**Calculated densities of states near the Fermi level of crystals that contain zirconium**

The table below lists the calculated densities of states near the Fermi level of 10 crystals that contain zirconium, obtained with PBE+rVV10L in VASP 6.6.1. Structural relaxation was not part of these runs: it had been done before with PBEsol. Only the mean atomic mass was obtained without calculation, simply from the formula.

```json
[
  {"crystal": "ZrTiSi2", "structure": "Pmn2_1", "DOS within 0.2 eV of the Fermi level (states/eV per atom)": 0.29, "mean atomic mass (u)": 49},
  {"crystal": "ZrTiSi2", "structure": "Pmc2_1", "DOS within 0.2 eV of the Fermi level (states/eV per atom)": 0.29, "mean atomic mass (u)": 49},
  {"crystal": "ZrTi2PbO6", "structure": "P4/mmm", "DOS within 0.2 eV of the Fermi level (states/eV per atom)": 0.49, "mean atomic mass (u)": 49},
  {"crystal": "ZrSi2", "structure": "Cmcm", "DOS within 0.2 eV of the Fermi level (states/eV per atom)": 0.22, "mean atomic mass (u)": 49},
  {"crystal": "Zr3MoN4", "structure": "Cmmm", "DOS within 0.2 eV of the Fermi level (states/eV per atom)": 0.32, "mean atomic mass (u)": 53},
  {"crystal": "ZrHfTi2Si4", "structure": "Pmmm", "DOS within 0.2 eV of the Fermi level (states/eV per atom)": 0.55, "mean atomic mass (u)": 60},
  {"crystal": "Zr2HfN3", "structure": "P-3m1", "DOS within 0.2 eV of the Fermi level (states/eV per atom)": 0.30, "mean atomic mass (u)": 67},
  {"crystal": "ZrHfN2", "structure": "Pmmn", "DOS within 0.2 eV of the Fermi level (states/eV per atom)": 0.27, "mean atomic mass (u)": 74},
  {"crystal": "ZrHfSi2", "structure": "P2_1/m", "DOS within 0.2 eV of the Fermi level (states/eV per atom)": 0.24, "mean atomic mass (u)": 81},
  {"crystal": "Zr2Cr2ReW", "structure": "C2/m", "DOS within 0.2 eV of the Fermi level (states/eV per atom)": 0.59, "mean atomic mass (u)": 109}
]
```

Reading down the column, Zr2Cr2ReW has the highest density of states near the Fermi level, 0.59 states/eV per atom, and ZrSi2 the lowest, 0.22 states/eV per atom. Within this table, mean atomic mass and density of states near the Fermi level show no clear relation.